The table below gives the calculated formation energy and volume per atom of 14 crystals that contain aluminium, obtained with AM05 in VASP.

```
crystal,structure,formation energy (eV/atom),volume per atom (Å³)
Al2GaSb2As,P3m1,-0.1616,27.1
Al3SbAs2,I-4m2,-0.2646,25.0
Al4CdAs4Te,R3m,-0.3447,24.9
GaAlAs2,Cm,-0.3553,22.9
AlGaSe3,Cm,-0.6002,22.3
Al6CoRu3,P3m1,-0.3898,14.8
AlCuAg,P3m1,-0.0292,14.5
TaAlRu2,P4/mmm,-0.6362,14.3
Al3GaOs2,C2,-0.4614,13.8
AlNiAgPt,Pmmm,-0.4150,13.7
Al6CoNi3,P3m1,-0.5641,13.4
Al3BP2N2,P-4m2,-0.7118,12.8
TiAlNiCu,F-43m,-0.4917,12.8
Al2CoNi,P4/mmm,-0.6446,11.5
```

The formation energy generally follows the volume per atom: where one is larger, the other is usually higher. Not every pair fits. AlGaSe3 has a volume per atom of 22.3 Å³ and AlNiAgPt one of 13.7 Å³, yet the formation energy of AlGaSe3 (-0.6002 eV/atom) is lower than that of AlNiAgPt (-0.4150 eV/atom). Although their volumes per atom are close, at 14.5 Å³ for AlCuAg and 14.3 Å³ for TaAlRu2, the formation energies differ clearly: -0.0292 eV/atom against -0.6362 eV/atom.